## Computed outward shift of the neighbours, maximum shift of a host atom and maximum gap near the Fermi level for nitrogen vacancies

Using the unnamed code, I obtained the outward shift of the neighbours, maximum shift of a host atom and maximum gap near the Fermi level of 18 nitrogen vacancies at the r2SCAN level. These calculated values are listed in the table.

```
crystal        crystal structure                                                    defect  mean outward shift of neighbours (Å)  max. shift of a host atom (Å)  max. gap near the Fermi level (eV)
AlN                     wurtzite                               N vacancy, cell of 47 atoms                                 -0.01                           0.09                               2.946
AlGa2N3                       Cm                 N vacancy (site 6 of 6), cell of 35 atoms                                 -0.04                           0.15                               2.337
Ga5InN6                     P3m1                 N vacancy (site 2 of 6), cell of 47 atoms                                 -0.06                           0.22                               1.833
AlBN2                     Pmc2_1        N vacancy (next to 2 Al and 2 B), cell of 63 atoms                                  0.01                           0.27                               1.794
AlGaIn2N4                   P2_1       N vacancy (next to 1 Ga and 3 In), cell of 31 atoms                                 -0.10                           0.20                               1.782
Ta3NbN4O4                     Cm                N vacancy (next to 2 Ta), cell of 35 atoms                                  0.05                           0.30                               1.435
Al5In3N8                      Pm                 N vacancy (site 3 of 8), cell of 31 atoms                                  0.08                           0.18                               1.288
Si3Ge3N8                    Imm2                 N vacancy (site 1 of 4), cell of 27 atoms                                  0.01                           0.15                               1.015
Ge2SiN4                       Pm                 N vacancy (site 8 of 8), cell of 41 atoms                                 -0.06                           0.31                               1.009
YScInN3                     I4mm  N vacancy (next to 1 In, 4 Sc and 1 Y), cell of 29 atoms                                  0.06                           0.46                               0.908
YSc3AlN5                     R3m                 N vacancy (site 5 of 5), cell of 29 atoms                                  0.10                           0.10                               0.842
Zr3N4                      Fd-3m                               N vacancy, cell of 27 atoms                                  0.08                           0.11                               0.740
Sc8Al2GaInN12                P-1                 N vacancy (site 1 of 6), cell of 23 atoms                                  0.05                           0.28                               0.646
YSc2InN4                     R3m        N vacancy (next to 3 Sc and 3 Y), cell of 31 atoms                                  0.06                           0.08                               0.561
YScGaN3                     P3m1        N vacancy (next to 3 Sc and 3 Y), cell of 23 atoms                                  0.05                           0.07                               0.513
ScN                    rock salt                               N vacancy, cell of 31 atoms                                  0.07                           0.07                               0.402
Sc4AlN5                     R-3m                 N vacancy (site 3 of 3), cell of 39 atoms                                  0.06                           0.06                               0.327
ZrHf2N4                     Cmcm       N vacancy (next to 3 Hf and 2 Zr), cell of 41 atoms                                  0.08                           0.11                               0.286
```

As a rule, though not without exception, a crystal with a larger maximum gap near the Fermi level has a smaller outward shift of the neighbours here. I find a departure from this tendency in the N vacancy in Al5In3N8 and the N vacancy in YScGaN3. The maximum gap near the Fermi level is 1.288 eV for the N vacancy in Al5In3N8 and 0.513 eV for the N vacancy in YScGaN3, so it is larger for the N vacancy in Al5In3N8, yet the outward shift of the neighbours of the N vacancy in Al5In3N8, 0.08 Å, is larger than the 0.05 Å of the N vacancy in YScGaN3. The maximum gap near the Fermi level ranges from 0.286 eV for the N vacancy in ZrHf2N4 to 2.946 eV for the N vacancy in AlN.